Listed below are 10 cadmium-doped crystals that contain antimony together with their distance to the site's neighbours and substitution energy. These values were obtained from PBE calculations in VASP 6.6.1.

| crystal | crystal structure | defect | mean distance to neighbours (Å) | substitution energy (eV) |
|---|---|---|---|---|
| Mg2CuAgSb2 | R3m | Cd-doped, cell of 24 atoms | 2.94 | 0.85 |
| GaAlSb2 | R3m | Cd-doped, cell of 28 atoms | 2.81 | 0.67 |
| AlGaSbAs | Cm | Cd-doped, cell of 32 atoms | 2.72 | 0.55 |
| GaSb | wurtzite | Cd-doped, cell of 36 atoms | 2.79 | 0.51 |
| AlGa4InSb6 | P3m1 | Cd-doped, cell of 36 atoms | 2.81 | 0.49 |
| Ga3SbAsP | P3m1 | Cd-doped, cell of 24 atoms | 2.59 | 0.48 |
| In3Sb2P | P3m1 | Cd-doped, cell of 24 atoms | 2.75 | 0.41 |
| Ga2SbAs | P3m1 | Cd-doped, cell of 36 atoms | 2.70 | 0.40 |
| Ag3SbSe3 | R3c | Cd-doped, cell of 28 atoms | 2.61 | 0.08 |
| AlInSbP | P3m1 | Cd-doped, cell of 36 atoms | 2.70 | -0.03 |

The data indicate that distance to the site's neighbours and substitution energy tend to increase together. A larger distance to the site's neighbours is mostly accompanied by a higher substitution energy. This does not hold for Cd-doped AlInSbP and Cd-doped Ga3SbAsP. The distance to the site's neighbours is 2.70 Å for Cd-doped AlInSbP and 2.59 Å for Cd-doped Ga3SbAsP, whereas the substitution energy is -0.03 eV for Cd-doped AlInSbP and 0.48 eV for Cd-doped Ga3SbAsP, so that the substitution energy of Cd-doped AlInSbP is lower. The results for Cd-doped AlGa4InSb6 and Cd-doped AlGaSbAs do not follow the tendency either. Cd-doped AlGa4InSb6 shows the larger distance to the site's neighbours of the two (2.81 Å compared with 2.72 Å), whereas its substitution energy, at 0.49 eV, is lower than the value of 0.55 eV obtained for Cd-doped AlGaSbAs. The highest substitution energy in the table belongs to Cd-doped Mg2CuAgSb2 (0.85 eV). The lowest belongs to Cd-doped AlInSbP (-0.03 eV). A mean substitution energy of 0.29 eV is obtained for the 3 crystals that contain phosphorus, against 0.51 eV for all others.

Defect energies are stated for neutral defects, with atoms exchanged with the pure elements.